Computed work function and density of states near the Fermi level of films that contain arsenic

We report work function and density of states near the Fermi level of 6 films that contain arsenic, all computed with rVV10 using VASP 6.6.1. Geometries come from an earlier relaxation with PBEsol.

```
crystal            crystal structure                     film  work function (eV)  DOS within 0.2 eV of the Fermi level (states/eV per atom)
Ca3Co6Ge2As4(101)                  –  11 Å, Ge at the surface                 4.5                                                       0.84
Ca3Co6Sb2As4(101)                  –  11 Å, Sb at the surface                 4.5                                                       0.82
CaCo2As2(101)                      –  11 Å, As at the surface                 4.7                                                       0.68
Ca3Co6As4P2(101)                   –   11 Å, P at the surface                 4.7                                                       0.65
TaSiAs(100)                   P4/nmm                    3.5 Å                 4.9                                                       0.53
Ni2AsP(11-20)                  P-6m2                    8.7 Å                 5.1                                                       0.55
```

A larger work function tends to go with a lower density of states near the Fermi level. Counter to this, the density of states near the Fermi level of Ni2AsP(11-20) (0.55 states/eV per atom) is higher than that of TaSiAs(100) (0.53 states/eV per atom), although Ni2AsP(11-20) has the larger work function (5.1 eV against 4.9 eV).